The table lists the refractive index and band gap of 7 crystals of the CsCl type, calculated with PBE+D3(BJ) in VASP.

```
crystal  long-wavelength refractive index  band gap (eV)
CsH                                  1.92            2.7
CsI                                  1.83            3.9
KBr                                  1.71            4.1
RbBr                                 1.71            4.1
CsBr                                 1.74            4.5
CsCl                                 1.68            5.2
CsF                                  1.61            6.1
```

A higher refractive index is, for most entries, accompanied by a smaller band gap. One exception concerns CsBr and KBr. The refractive index is higher for CsBr (1.74) than for KBr (1.71), whereas the band gap is larger for CsBr (4.5 eV) than for KBr (4.1 eV). CsH and CsF mark the two ends of the refractive index range, at 1.92 and 1.61 respectively.